**Computed effective hole mass, effective electron mass and lattice parameter a for crystals of space group P3m1 that contain phosphorus**

For 21 crystals of space group P3m1 that contain phosphorus, the table lists the effective hole mass, effective electron mass and lattice parameter a as computed with PBE. I ran all calculations in Quantum ESPRESSO.

| crystal | hole mass (mₑ) | electron mass (mₑ) | a (Å) |
|---|---|---|---|
| GaB2PN2 | 0.376 | 0.422 | 3.03 |
| B2PN | 0.327 | 0.420 | 2.90 |
| GaBP2 | 0.321 | 0.324 | 3.52 |
| GaAlP2 | 0.315 | 0.356 | 3.88 |
| Al3AsP2 | 0.306 | 0.331 | 3.95 |
| Al4As3P | 0.300 | 0.341 | 4.00 |
| InB2PN2 | 0.293 | 0.191 | 3.14 |
| AlB2SbP2 | 0.280 | 0.365 | 3.61 |
| Al3As2P | 0.263 | 0.332 | 4.00 |
| AlGa2P3 | 0.254 | 0.399 | 3.90 |
| B3SbAsP | 0.251 | 0.334 | 3.46 |
| Al3SbAsP | 0.242 | 0.150 | 4.11 |
| AlGaIn2P4 | 0.228 | 0.110 | 4.04 |
| Al2Ga4As3P3 | 0.198 | 0.122 | 3.96 |
| Al2GaAs2P | 0.182 | 0.091 | 4.00 |
| GaInP2 | 0.171 | 0.066 | 4.04 |
| AlIn5P6 | 0.151 | 0.063 | 4.16 |
| AlGa2As2P | 0.147 | 0.069 | 4.01 |
| GaIn5P6 | 0.122 | 0.053 | 4.15 |
| GaIn2P3 | 0.119 | 0.052 | 4.11 |
| Al2In4As3P3 | 0.119 | 0.047 | 4.17 |

At the upper end of the lattice parameter a values lies Al2In4As3P3 with 4.17 Å. At the lower end lies B2PN with 2.90 Å. In general, the effective hole mass is smaller where the lattice parameter a is larger, although the trend is not strict. An exception is found for Al3AsP2 and B3SbAsP: the lattice parameter a of Al3AsP2 is larger (3.95 Å against 3.46 Å), yet its effective hole mass is larger (0.306 mₑ against 0.251 mₑ). Likewise, the lattice parameter a of Al4As3P (4.00 Å) is larger than that of AlGa2P3 (3.90 Å), while the effective hole mass of Al4As3P (0.300 mₑ) is larger than that of AlGa2P3 (0.254 mₑ).